### Shortest interatomic distances of crystals that contain lanthanum

For 11 crystals that contain lanthanum, shortest interatomic distances were calculated with PBE using the unnamed plane-wave code and are tabulated below. The mean atomic mass requires no calculation, only the formula.

<table>
<tr><th>crystal</th><th>structure</th><th>mean atomic mass (u)</th><th>shortest distance (Å)</th></tr>
<tr><td>LaB6</td><td>Pm-3m</td><td>29</td><td>1.66</td></tr>
<tr><td>LaAlO3</td><td>R-3c</td><td>43</td><td>1.92</td></tr>
<tr><td>LaAlO3</td><td>cubic perovskite</td><td>43</td><td>1.91</td></tr>
<tr><td>LaNbN3</td><td>R3c</td><td>55</td><td>2.01</td></tr>
<tr><td>LaFePO</td><td>P4/nmm</td><td>60</td><td>2.23</td></tr>
<tr><td>La2O3</td><td>P-3m1</td><td>65</td><td>2.37</td></tr>
<tr><td>LaN</td><td>zinc blende</td><td>76</td><td>2.43</td></tr>
<tr><td>LaN</td><td>rock salt</td><td>76</td><td>2.65</td></tr>
<tr><td>LaP</td><td>CsCl type</td><td>85</td><td>3.15</td></tr>
<tr><td>LaBr3</td><td>ReO3 type</td><td>95</td><td>2.94</td></tr>
<tr><td>LaAs</td><td>rock salt</td><td>107</td><td>3.10</td></tr>
</table>

Mean atomic mass and shortest interatomic distance tend to rise together. The trend does not hold for LaBr3 and LaP. LaBr3 has the higher mean atomic mass, 95 u against 85 u, but its shortest interatomic distance is smaller, 2.94 Å against 3.15 Å. Mean shortest interatomic distance: 2.11 Å for the 4 crystals that contain oxygen, 2.56 Å for the rest.